**Density and lattice parameter a for crystals of the CsCl type**

Calculations with PBEsol in the unnamed plane-wave code gave the density and lattice parameter a shown here. The table contains 9 crystals of the CsCl type. The mean atomic mass follows directly from the formula of each crystal.

```
crystal  mean atomic mass (u)  density (g/cm³)  a (Å)
CsI                    129.91              4.7  4.501
CsAu                   164.94              7.6  4.164
RbAu                   141.22              7.2  4.022
BaZn                   101.36              5.3  3.995
YCu                     76.23              6.3  3.428
InP                     72.90              6.2  3.388
HfPd                   142.46             13.3  3.288
InPd                   110.62             10.7  3.247
NbAs                    83.91              8.7  3.180
```

The density ranges from 4.7 g/cm³ for CsI to 13.3 g/cm³ for HfPd. A larger lattice parameter a tends to go with a lower density. The rule does not hold for every pair. Against the trend, the density of CsAu is higher than that of InP, at 7.6 g/cm³ against 6.2 g/cm³. This holds although the lattice parameter a of CsAu is larger, at 4.164 Å against 3.388 Å.